The following table holds calculated values. It gives the substitution energy, density of states near the Fermi level and distance to the site's neighbours for 8 nitrogen-doped crystals. The calculations used r2SCAN in VASP.

| crystal | crystal structure | defect | substitution energy (eV) | DOS within 0.4 eV of the Fermi level (states/eV per atom) | mean distance to neighbours (Å) |
|---|---|---|---|---|---|
| HfC | rock salt | N-doped, cell of 32 atoms | -2.321 | 0.12 | 2.3210 |
| Hf4BC3 | Pm-3m | N-doped, cell of 32 atoms | -3.971 | 0.20 | 2.2957 |
| Zr2AlC | P6_3/mmc | N-doped, cell of 32 atoms | -2.067 | 0.33 | 2.2814 |
| TiNbC2 | R-3m | N-doped, cell of 28 atoms | -1.504 | 0.31 | 2.2173 |
| Nb2C | Pnma | N-doped, cell of 24 atoms | -1.351 | 0.34 | 2.1863 |
| TiC | rock salt | N-doped, cell of 32 atoms | -2.306 | 0.14 | 2.1633 |
| IrO2 | Pa-3 | N-doped, cell of 24 atoms | 1.937 | 0.55 | 1.9497 |
| ScB2 | P6/mmm | N-doped, cell of 24 atoms | 0.650 | 0.26 | 1.8324 |

In most cases, the crystal with the higher substitution energy has the smaller distance to the site's neighbours. N-doped TiNbC2 and N-doped TiC form an exception. N-doped TiNbC2 has the higher substitution energy of the two, with -1.504 eV against -2.306 eV. Its distance to the site's neighbours, however, is larger, with 2.2173 Å against 2.1633 Å.

We consider neutral defects only. Each energy assumes that atoms are exchanged with the pure elements.